Crystals of space group I4/mmm and their Young's modulus, Poisson's ratio and longitudinal speed of sound

We ran PET-OMAD-S calculations in UPET 0.3.1 on 6 crystals of space group I4/mmm, and what you see in the table are the resulting Young's modulus, Poisson's ratio and longitudinal speed of sound.

| crystal | Young's modulus (GPa) | Poisson's ratio | longitudinal speed of sound (km/s) |
|---|---|---|---|
| SrZn2Ag2 | 42 | 0.381 | 3.366 |
| AgTeSe2 | 54 | 0.361 | 3.558 |
| BaAl4 | 66 | 0.280 | 4.873 |
| HfTi2N3 | 383 | 0.244 | 7.242 |
| YSc2AlN4 | 328 | 0.220 | 8.863 |
| VMo4Si10 | 369 | 0.186 | 8.179 |

- Now compare Young's modulus with Poisson's ratio: crystals with a higher Young's modulus mostly have a lower Poisson's ratio.
- Against the trend, HfTi2N3 has a higher Young's modulus than YSc2AlN4, 383 GPa against 328 GPa, and a Poisson's ratio that is higher, 0.244 against 0.220.
- Among these crystals, HfTi2N3 has the highest Young's modulus, 383 GPa, while SrZn2Ag2 has the lowest, 42 GPa.